### Crystals of two elements, calculated transverse speed of sound, density, Young's modulus and volume per atom

Below are transverse speed of sound, density, Young's modulus and volume per atom of 6 crystals of two elements. All values were calculated with r2SCAN in GPAW 26.7.0.

```
crystal    structure  transverse speed of sound (km/s)  density (g/cm³)  Young's modulus (GPa)  volume per atom (Å³)
SiC      zinc blende                               7.9            3.205                 465.57                  10.4
TiC        rock salt                               6.3            4.891                 469.75                  10.2
Si3Ge           Cmcm                               4.6            3.128                 159.90                  20.8
AlNi            R-3m                               3.5            5.817                 186.81                  12.2
SiGe7          P-43m                               3.4            4.943                 135.90                  22.5
ScBi       rock salt                               2.2            7.763                  91.81                  27.2
```

ScBi has the largest volume per atom at 27.2 Å³. TiC has the smallest volume per atom at 10.2 Å³. Ordered by Young's modulus, the crystals fall in exactly the reverse order of that by volume per atom.